Below are maximum atomic spin moments for 8 crystals of space group P-3m1. These are calculated values, obtained with PBE in CP2K 2026.2. The geometries used here come from a prior PBEsol relaxation. The atomic mass column is taken from the formula. It was not calculated. Whether every crystal here can be made is not shown by these calculations. Some are known only on paper.

```
crystal     mean atomic mass (u)  max. spin moment of an atom (μB)
Sr2MnSnO6                     44                              2.84
Sr2MnGeO6                     40                              2.79
BaMoP2O8                      35                              2.17
LaYV2O6                       43                              2.05
In2Fe9GeC3                    56                              1.46
CoOs                         125                              1.40
YTi2Si2                       48                              0.96
LiTiTe2                       78                              0.95
```

Of all crystals listed, Sr2MnSnO6 has the largest maximum atomic spin moment (2.84 μB) and LiTiTe2 the smallest (0.95 μB). Crystals with a larger maximum atomic spin moment mostly have a lower mean atomic mass. The tendency does not hold for Sr2MnSnO6 and BaMoP2O8. Here Sr2MnSnO6 has the larger maximum atomic spin moment, 2.84 μB against 2.17 μB, but a higher mean atomic mass, 44 u against 35 u. Splitting the table, the 4 crystals that contain oxygen average 2.46 μB in maximum atomic spin moment. The others average 1.19 μB.